### Table: density, maximum zone-centre phonon frequency without LO shift and volume per atom of crystals of space group P3m1 that contain germanium

Calculated density, maximum zone-centre phonon frequency without LO shift and volume per atom for 14 crystals of space group P3m1 that contain germanium are tabulated here. Method: LDA, program: CP2K 2026.2. The atomic mass column is taken from the formula and was not calculated.

| crystal | density (g/cm³) | max. phonon at Γ, no LO shift (cm⁻¹) | mean atomic mass (u) | volume per atom (Å³) |
|---|---|---|---|---|
| Si2GeC | 4.0 | 720 | 35 | 14.481 |
| SiGePbC | 7.1 | 710 | 80 | 18.632 |
| Ge7C | 5.6 | 651 | 65 | 19.151 |
| Si5Ge | 3.0 | 511 | 36 | 19.897 |
| Si3Ge5 | 4.4 | 485 | 56 | 20.881 |
| Si3Ge3Sn2 | 4.8 | 437 | 67 | 23.431 |
| SiGe7 | 5.2 | 402 | 67 | 21.483 |
| SiGe3 | 4.8 | 402 | 61 | 21.165 |
| Ge2Se3S | 5.5 | 354 | 69 | 20.890 |
| ZrSiGe2 | 4.5 | 348 | 66 | 24.141 |
| GeSnSeS | 5.3 | 269 | 76 | 23.488 |
| Ge3Pb | 6.9 | 265 | 106 | 25.431 |
| Ge2SnS3 | 4.9 | 262 | 60 | 20.305 |
| GaGe2SbTe5 | 6.7 | 175 | 108 | 27.032 |

Where the mean atomic mass is higher, the density is higher in most cases. ZrSiGe2 and Ge2SnS3 run against this: ZrSiGe2 has the higher mean atomic mass (66 u against 60 u), yet its density is lower, 4.5 g/cm³ against 4.9 g/cm³.

Density equals mean atomic mass over volume per atom. ZrSiGe2 has heavier atoms than Ge2SnS3, but they take up 24.141 Å³ against 20.305 Å³, and that is why ZrSiGe2 ends up less dense. A further exception: Si3Ge3Sn2 has the higher mean atomic mass (67 u against 65 u), yet its density is lower than that of Ge7C (4.8 g/cm³ against 5.6 g/cm³). Si3Ge3Sn2 is less dense than Ge7C despite heavier atoms. The cause is the volume per atom, 23.431 Å³ for Si3Ge3Sn2 and 19.151 Å³ for Ge7C, as density depends only on mass and volume per atom.